**Crystals of the WC type: lattice parameter c, elastic constant C11 and volume per atom**

PET-OMAD-S calculations performed in UPET provide the lattice parameter c, elastic constant C11 and volume per atom of the 11 crystals of the WC type collected here.

| crystal | c (Å) | C11 (GPa) | volume per atom (Å³) |
|---|---|---|---|
| NbP | 3.353 | 240 | 15.53 |
| MoSb | 3.625 | 192 | 19.09 |
| NbN | 2.859 | 512 | 10.67 |
| LiPt | 4.204 | 313 | 13.43 |
| CuRu | 4.305 | 342 | 12.63 |
| TiS | 3.184 | 240 | 14.31 |
| VSe | 3.230 | 232 | 14.83 |
| ZrN | 2.891 | 378 | 12.05 |
| NbAs | 3.492 | 203 | 17.11 |
| MoP | 3.202 | 301 | 14.07 |
| TiSe | 3.364 | 193 | 16.47 |

Volume per atom and elastic constant C11 are negatively correlated in this set: crystals whose volume per atom is larger mostly have a lower elastic constant C11. NbP and VSe run counter to this tendency. With 15.53 Å³, NbP has a larger volume per atom than VSe with 14.83 Å³, but a higher elastic constant C11: 240 GPa compared with 232 GPa.